## Calculated transverse speed of sound, elastic constant C13 and minimum optical phonon frequency for crystals of space group I-4

The table below lists transverse speed of sound, elastic constant C13 and minimum optical phonon frequency for 12 crystals of space group I-4, calculated with MACE-MPA-0+D3(BJ) in MACE 0.3.16.

```
crystal	transverse speed of sound (km/s)	C13 (GPa)	min. optical phonon at Γ (cm⁻¹)
ZrHfGe2O8	3.6	141.42	147.5
Hf2SiGeO8	3.6	146.92	134.7
ErYV2O8	3.2	97.46	120.2
HfGe2SnO8	3.2	128.26	124.2
Cd2SiGeN4	3.2	135.60	105.0
GaCu2BS4	3.0	82.67	82.4
Zn4SiGeO8	2.8	111.48	87.9
In4As2PN	2.1	63.49	57.8
GaTlCu2S4	2.1	64.25	65.7
CsLaAu4O8	1.9	80.45	83.7
Cu2HgSiSe4	1.7	57.75	41.5
NaLiIn2Se4	1.5	32.45	46.9
```

Values of minimum optical phonon frequency range from 41.5 cm⁻¹ for Cu2HgSiSe4 to 147.5 cm⁻¹ for ZrHfGe2O8. Crystals with a higher minimum optical phonon frequency mostly have a higher elastic constant C13 as well. The tendency does not hold for ZrHfGe2O8 and Hf2SiGeO8. With minimum optical phonon frequency values of 147.5 cm⁻¹ and 134.7 cm⁻¹, the elastic constant C13 of ZrHfGe2O8 is lower: 141.42 GPa against 146.92 GPa.